## Crystals that contain aluminium: phonon-limited resistivity at 300 K and mean nearest-neighbour distance

The table lists 14 crystals that contain aluminium with their phonon-limited resistivity at 300 K and mean nearest-neighbour distance. Every value comes from my PBEsol calculations in the unnamed code.

```
crystal    structure  resistivity from phonons at 300 K (μΩ cm)  mean nearest-neighbour distance (Å)
BaAlGa         P-6m2                                        115                                 2.91
Al5RhWMo      P4/mmm                                         63                                 2.70
NbAlC2          P3m1                                         62                                 2.06
SrAlSi         P-6m2                                         49                                 2.76
SrAl4         I4/mmm                                         21                                 2.78
Al2Ni         P2_1/m                                         20                                 2.47
Al2RhIr         P3m1                                         15                                 2.50
Ti2AlC      P6_3/mmc                                         11                                 2.28
AlMoC2         P-6m2                                         10                                 2.01
ZrAl3     Cu3Au type                                          9                                 2.88
Al3Ag5          Cmmm                                          9                                 2.71
Al2Ni          P-3m1                                          7                                 2.45
Al5Cu           Pmmm                                          5                                 2.71
AlRh       CsCl type                                          4                                 2.57
```

Phonon-limited resistivity at 300 K and mean nearest-neighbour distance don't seem to be connected here in any obvious way. With a phonon-limited resistivity at 300 K of 63 μΩ cm, Al5RhWMo is close to NbAlC2 at 62 μΩ cm. Their mean nearest-neighbour distances, though, are 2.70 Å and 2.06 Å.